Here are 9 crystals that contain titanium, each with its Debye temperature, basal-plane product of resistivity and mean free path, shear modulus and density of states near the Fermi level. None of these numbers is measured. They come from PBEsol calculations that I ran in the unnamed plane-wave code.

```
crystal,elastic Debye temperature (K),basal-plane product of resistivity and mean free path (×10⁻¹⁶ Ω m²),shear modulus (GPa),DOS within 0.2 eV of the Fermi level (states/eV per atom)
TiAl2Rh (P3m1),438,8.93,60,0.954
TiAlNiRh (P4mm),413,12.27,63,0.848
TiAl2Rh (P4/mmm),468,8.58,69,0.727
TiMoGe (P3m1),245,16.24,25,0.680
Ti3Ru2W (P4/mmm),426,7.78,98,0.577
TiTaN2 (P-3m1),689,7.85,216,0.541
TiTaAlMo (P4mm),388,22.34,79,0.508
TiTaWC3 (I4mm),645,7.42,218,0.305
HfTi2C3 (P-3m1),715,25.66,184,0.149
```

As a rule of thumb, the shear modulus and the density of states near the Fermi level pull in opposite directions here: where the shear modulus is higher, the density of states near the Fermi level tends to be lower. The rule does not hold for TiAlNiRh compared with TiMoGe. Its shear modulus is higher (63 GPa versus 25 GPa), but its density of states near the Fermi level is higher (0.848 states/eV per atom versus 0.680 states/eV per atom).

The highest density of states near the Fermi level in the table belongs to TiAl2Rh (P3m1), at 0.954 states/eV per atom, and the lowest to HfTi2C3, at 0.149 states/eV per atom. If I separate the 3 crystals that contain rhodium from the others, their mean density of states near the Fermi level comes to 0.843 states/eV per atom, compared with 0.460 states/eV per atom.